**Maximum atomic spin moment and mean nearest-neighbour distance for a set of crystals that contain cobalt**

Here we consider 6 crystals that contain cobalt and report their maximum atomic spin moment and mean nearest-neighbour distance, which were calculated at the PBE+D3(BJ) level with the unnamed code. The mean atomic mass is not a result of the calculations but follows directly from the chemical formula.

```
crystal   structure  max. spin moment of an atom (μB)  mean atomic mass (u)  mean nearest-neighbour distance (Å)
VCoSe2S2      P-6m2                               0.7                 55.32                                 2.36
CoS          P4/nmm                               0.4                 45.50                                 2.17
Co5BiO12       C2/m                               0.6                 38.65                                 1.91
Co5SbO12       C2/m                               0.7                 33.80                                 1.90
CoNiO4         P2/m                               0.7                 30.27                                 1.87
FeCoO4         P2/m                               1.9                 29.80                                 1.87
```

A larger mean nearest-neighbour distance generally goes along with a higher mean atomic mass in this set.